# Calculated density of states near the Fermi level, change in volume per atom and distance to the site's neighbours of point defects in crystals that contain germanium

For each of the 6 point defects in crystals that contain germanium below, the density of states near the Fermi level, change in volume per atom and distance to the site's neighbours were calculated with PBE+D3(BJ), using GPAW 26.7.0.

```
crystal   crystal structure                      defect  DOS within 0.4 eV of the Fermi level (states/eV per atom)  change in volume (%)  mean distance to neighbours (Å)
Si6GeC5                Pmm2                       10% B                                                      0.051                   2.2                           1.9642
GeSeS                 P-3m1  Hf-doped, cell of 24 atoms                                                      0.238                   1.9                           2.5353
Ge5Se3S7               P3m1                    14.3% Cl                                                      0.246                   2.0                           2.6495
GePb3C2                P3m1                       25% B                                                      0.252                   0.3                           2.3474
ZrGeSeS3               P3m1                     16.7% P                                                      0.277                  −2.3                           2.6175
Ge2Se3S                P3m1  Sb-doped, cell of 24 atoms                                                      0.341                   1.8                           2.5369
```

There is a broad tendency for the density of states near the Fermi level to fall as the change in volume per atom rises, with some exceptions. Ge5Se3S7 with 14.3% Cl does not follow this pattern: its change in volume per atom is larger than that of Hf-doped GeSeS (2.0 % against 1.9 %), yet its density of states near the Fermi level is higher (0.246 states/eV per atom against 0.238 states/eV per atom). Si6GeC5 with 10% B has the largest change in volume per atom in the table, at 2.2 %, while ZrGeSeS3 with 16.7% P has the smallest, at −2.3 %.